## Calculated transverse speed of sound, Young's modulus and effective electron mass for crystals that contain aluminium

Below are 9 crystals that contain aluminium. For each, the transverse speed of sound, Young's modulus and effective electron mass were calculated with PBEsol, using the unnamed plane-wave code.

```
crystal      structure  transverse speed of sound (km/s)  Young's modulus (GPa)  electron mass (mₑ)
ScAlInN3          P3m1                               4.6                 319.58                0.59
Al4GaN5            R3m                               5.5                 290.35                0.38
TiAl2O5           Cmcm                               5.2                 254.17                2.45
Li3Al2GaO6        C2/m                               4.9                 236.28                0.51
AlGa2AsN2       C222_1                               3.6                 177.43                0.11
Al3P2N          Cmc2_1                               4.6                 145.41                0.35
Al2Ga4As3P3       P3m1                               3.3                 113.01                0.18
Zn2AlAgS3O          Cm                               2.5                  73.21                0.19
Al3GaTe2S4          Cm                               2.4                  48.26                0.34
```

At the top of the range lies ScAlInN3, with a Young's modulus of 319.58 GPa. At the bottom lies Al3GaTe2S4, with 48.26 GPa. The transverse speed of sound and the Young's modulus tend to rise together. Where the transverse speed of sound is higher, the Young's modulus is mostly higher too. TiAl2O5 is an exception. Its transverse speed of sound is higher than that of ScAlInN3 (5.2 km/s against 4.6 km/s). Yet its Young's modulus, 254.17 GPa, is lower than that of ScAlInN3, 319.58 GPa.